### Worked example: the lattice parameter a, lattice parameter b and density of crystals of space group Cmm2

Here we look at 11 crystals of space group Cmm2. Their lattice parameter a, lattice parameter b and density, as listed below, are results of calculations with Stillinger-Weber, performed in LAMMPS. The mean atomic mass given in the table is not a result of the calculations. It follows directly from the chemical formula.

```
crystal        mean atomic mass (u)  a (Å)  b (Å)  density (g/cm³)
Zn3CdSe2S2                       66  7.974   7.97              4.9
Zn6Cd2Te2SeS5                    69  8.119   8.12              4.9
Zn3CdTeSe2S                      78  8.222   8.23              5.3
ZnCd3Se2S2                       78  8.250   8.26              5.2
Zn3CdTe2S2                       78  8.251   8.27              5.1
Zn2Cd3Hg3Se8                    106  8.437   8.44              6.6
Zn3CdTe2Se2                      90  8.426   8.44              5.6
ZnCd3Te2S2                       90  8.435   8.54              5.4
CdHg3Te2S2                      129  8.696   8.58              7.4
Zn2CdHgTe2Se2                   107  8.418   8.64              6.3
ZnCd3Te2Se2                     102  8.675   8.71              5.8
```

- The lattice parameter a ranges from 7.974 Å for Zn3CdSe2S2 to 8.696 Å for CdHg3Te2S2.
- In most cases, a crystal whose lattice parameter a is larger also has a mean atomic mass that is higher.
- The trend does not hold for ZnCd3Te2S2 and Zn2CdHgTe2Se2. Although the lattice parameter a of ZnCd3Te2S2 is larger (8.435 Å compared with 8.418 Å), its mean atomic mass of 90 u is lower than the 107 u of Zn2CdHgTe2Se2.
- The 3 crystals that contain mercury have a mean lattice parameter a of 8.517 Å, while the others have a mean of 8.294 Å.
- The crystals CdHg3Te2S2 and ZnCd3Te2Se2 agree closely in lattice parameter a (8.696 Å against 8.675 Å) but differ markedly in mean atomic mass (129 u against 102 u).